Point defects in crystals that contain vanadium and their computed defect formation energy and maximum atomic spin moment

I calculated the defect formation energy and maximum atomic spin moment of 11 point defects in crystals that contain vanadium with PBEsol, using VASP 6.6.1, and put the results in the table below.

| crystal | crystal structure | defect | defect formation energy (eV) | max. spin moment of an atom (μB) |
|---|---|---|---|---|
| Li2V2MnFeO8 | C2/m | O vacancy (next to 1 Fe, 1 Li and 1 V), cell of 41 atoms | 5.30 | 4.23 |
| TaNbV2O8 | Cmm2 | O vacancy (site 1 of 4), cell of 23 atoms | 5.75 | 1.96 |
| ZrV | CsCl type | Zr-on-V antisite, cell of 32 atoms | 0.60 | 1.75 |
| V2O3 | R-3c | V vacancy, cell of 39 atoms | -3.75 | 1.36 |
| Ti3VO8 | C2/m | V-on-Ti antisite (site 1 of 2), cell of 36 atoms | 2.03 | 1.01 |
| Hf2TiVO8 | Pm | O vacancy (site 1 of 8), cell of 23 atoms | 5.77 | 0.98 |
| VZn3 | Cu3Au type | Zn vacancy, cell of 31 atoms | 2.05 | 0.63 |
| Y2VGaO7 | Cm | Y vacancy, cell of 32 atoms | 14.34 | 0.56 |
| VGaHg4O8 | F222 | Hg vacancy (site 2 of 2), cell of 27 atoms | 3.12 | 0.26 |
| VSiC2 | P3m1 | V vacancy (site 1 of 2), cell of 31 atoms | 4.56 | 0.00 |
| Sr2VO4 | I4/mmm | V vacancy, cell of 34 atoms | 5.18 | 0.00 |

I get the highest defect formation energy for the Y vacancy in Y2VGaO7, 14.34 eV, and the lowest defect formation energy for the V vacancy in V2O3, -3.75 eV. As far as I can tell, the defect formation energy doesn't follow the maximum atomic spin moment here, in either direction.

All defects here are neutral, with energies given for atoms exchanged with the pure elements.